## Results for zirconium-doped crystals: change in volume per atom and distance to the site's neighbours

The table below lists change in volume per atom and distance to the site's neighbours for 12 zirconium-doped crystals. All values were calculated at the PBE level with VASP 6.6.1.

<table>
<tr><th>crystal</th><th>crystal structure</th><th>defect</th><th>change in volume (%)</th><th>mean distance to neighbours (Å)</th></tr>
<tr><td>BaSrTi2O6</td><td>Imm2</td><td>Zr-doped, cell of 40 atoms</td><td>2.2</td><td>2.093</td></tr>
<tr><td>TaSbO5</td><td>Pm</td><td>Zr-doped, cell of 28 atoms</td><td>2.1</td><td>2.092</td></tr>
<tr><td>Ti3Pt3Si2Ge</td><td>P-6</td><td>Zr-doped, cell of 27 atoms</td><td>1.2</td><td>3.027</td></tr>
<tr><td>TaWMoP3</td><td>P3m1</td><td>Zr-doped, cell of 24 atoms</td><td>1.2</td><td>2.588</td></tr>
<tr><td>TiTaC2</td><td>P4/mmm</td><td>Zr-doped, cell of 32 atoms</td><td>1.1</td><td>2.254</td></tr>
<tr><td>TaNbC</td><td>P3m1</td><td>Zr-doped, cell of 27 atoms</td><td>1.0</td><td>2.271</td></tr>
<tr><td>Hf2TaNbN4</td><td>P3m1</td><td>Zr-doped, cell of 32 atoms</td><td>0.8</td><td>2.283</td></tr>
<tr><td>Nb</td><td>bcc</td><td>Zr-doped, cell of 32 atoms</td><td>0.7</td><td>2.925</td></tr>
<tr><td>HfTi2C3</td><td>P-3m1</td><td>Zr-doped, cell of 24 atoms</td><td>0.4</td><td>2.292</td></tr>
<tr><td>LiNbO2</td><td>P6_3/mmc</td><td>Zr-doped, +1% biaxial strain in the (0001) plane, cell of 32 atoms</td><td>0.0</td><td>2.186</td></tr>
<tr><td>ScAlSb2</td><td>R3m</td><td>Zr-doped, cell of 28 atoms</td><td>-0.2</td><td>2.825</td></tr>
<tr><td>YHSe</td><td>P-6m2</td><td>Zr-doped, +0.5% biaxial strain in the (0001) plane, cell of 24 atoms</td><td>-1.1</td><td>2.066</td></tr>
</table>

No clear dependence of the distance to the site's neighbours on the change in volume per atom can be read from the table. Splitting the table by whether the crystals contain oxygen gives mean changes in volume per atom of 1.4 % for those 3 crystals and 0.6 % for the others.